## Calculated formation energy, lattice parameter a and density of crystals of space group Pmmm that contain selenium

The following table summarises the formation energy, lattice parameter a and density of 7 crystals of space group Pmmm that contain selenium, each calculated with LDA as implemented in SIESTA 5.4.2.

```
crystal    formation energy (eV/atom)   a (Å)  density (g/cm³)
Na3InSe2                      -0.6419  4.0402             3.17
CaCuSeO                       -1.1625  3.8054             4.72
Cu2SeI2                       -0.1216  3.8423             5.27
Ti2NbVSe8                     -0.8274  3.4288             5.59
Pb8Se7S                       -0.6073  4.2810             8.37
InAu3Se2                       0.4952  3.6858             9.95
InAg3Se2                       0.3231  3.6915             6.70
```

The highest density in the table belongs to InAu3Se2, with 9.95 g/cm³, and the lowest density to Na3InSe2, with 3.17 g/cm³. In most cases, a higher density goes together with a higher formation energy. A comparison of CaCuSeO with Na3InSe2 runs against this tendency: CaCuSeO has a higher density (4.72 g/cm³ against 3.17 g/cm³), and yet its formation energy, -1.1625 eV/atom, is lower than the -0.6419 eV/atom of Na3InSe2.